Here we collect 19 crystals that contain arsenic and their net spin moment per atom and density of states near the Fermi level. Every value was calculated with LDA, using SIESTA 5.4.2. These calculations start from structures that had already been relaxed with PBEsol.

```json
[
  {"crystal": "CrAs", "structure": "NiAs type", "net moment per atom (μB)": 1.125, "DOS within 0.2 eV of the Fermi level (states/eV per atom)": 0.64},
  {"crystal": "Cs4VGaAs4", "structure": "I222", "net moment per atom (μB)": 0.011, "DOS within 0.2 eV of the Fermi level (states/eV per atom)": 0.25},
  {"crystal": "CaCo2AsP", "structure": "I4mm", "net moment per atom (μB)": 0.213, "DOS within 0.2 eV of the Fermi level (states/eV per atom)": 0.65},
  {"crystal": "BaCoNiAs2", "structure": "I-4m2", "net moment per atom (μB)": 0.113, "DOS within 0.2 eV of the Fermi level (states/eV per atom)": 1.00},
  {"crystal": "MnAs", "structure": "NiAs type", "net moment per atom (μB)": 1.199, "DOS within 0.2 eV of the Fermi level (states/eV per atom)": 0.78},
  {"crystal": "SrCoAsO2", "structure": "P4/mmm", "net moment per atom (μB)": 0.350, "DOS within 0.2 eV of the Fermi level (states/eV per atom)": 1.09},
  {"crystal": "FeAs", "structure": "NiAs type", "net moment per atom (μB)": 0.442, "DOS within 0.2 eV of the Fermi level (states/eV per atom)": 0.96},
  {"crystal": "CaCoNiAs2", "structure": "I-4m2", "net moment per atom (μB)": 0.100, "DOS within 0.2 eV of the Fermi level (states/eV per atom)": 0.88},
  {"crystal": "BaCr2As2", "structure": "I4/mmm", "net moment per atom (μB)": 0.823, "DOS within 0.2 eV of the Fermi level (states/eV per atom)": 0.80},
  {"crystal": "MnCoAs", "structure": "Pmm2", "net moment per atom (μB)": 0.963, "DOS within 0.2 eV of the Fermi level (states/eV per atom)": 0.70},
  {"crystal": "CaMnFeAs2", "structure": "I-4m2", "net moment per atom (μB)": 0.480, "DOS within 0.2 eV of the Fermi level (states/eV per atom)": 0.74},
  {"crystal": "CaMn2AsP", "structure": "I4mm", "net moment per atom (μB)": 0.573, "DOS within 0.2 eV of the Fermi level (states/eV per atom)": 0.70},
  {"crystal": "KMnFeAs2", "structure": "Cmme", "net moment per atom (μB)": 0.516, "DOS within 0.2 eV of the Fermi level (states/eV per atom)": 0.70},
  {"crystal": "CaCr2AsP", "structure": "I4mm", "net moment per atom (μB)": 0.491, "DOS within 0.2 eV of the Fermi level (states/eV per atom)": 0.94},
  {"crystal": "SrMnCoAs2", "structure": "I-4m2", "net moment per atom (μB)": 0.163, "DOS within 0.2 eV of the Fermi level (states/eV per atom)": 0.79},
  {"crystal": "MnGaFeAs", "structure": "P2_1", "net moment per atom (μB)": 0.738, "DOS within 0.2 eV of the Fermi level (states/eV per atom)": 0.75},
  {"crystal": "FeNiAsBr", "structure": "P3m1", "net moment per atom (μB)": 0.499, "DOS within 0.2 eV of the Fermi level (states/eV per atom)": 1.22},
  {"crystal": "Mn2CuAgAs2", "structure": "P-4m2", "net moment per atom (μB)": 0.000, "DOS within 0.2 eV of the Fermi level (states/eV per atom)": 0.32},
  {"crystal": "MnCoAs4", "structure": "P2/m", "net moment per atom (μB)": 0.125, "DOS within 0.2 eV of the Fermi level (states/eV per atom)": 0.50}
]
```

In terms of density of states near the Fermi level, Cs4VGaAs4 sits at the low end with 0.25 states/eV per atom and FeNiAsBr at the high end with 1.22 states/eV per atom. For these crystals, knowing the net spin moment per atom tells you little about the density of states near the Fermi level. Crystals that contain nickel (3 of them) have a mean density of states near the Fermi level of 1.03 states/eV per atom, compared with 0.71 states/eV per atom for the others.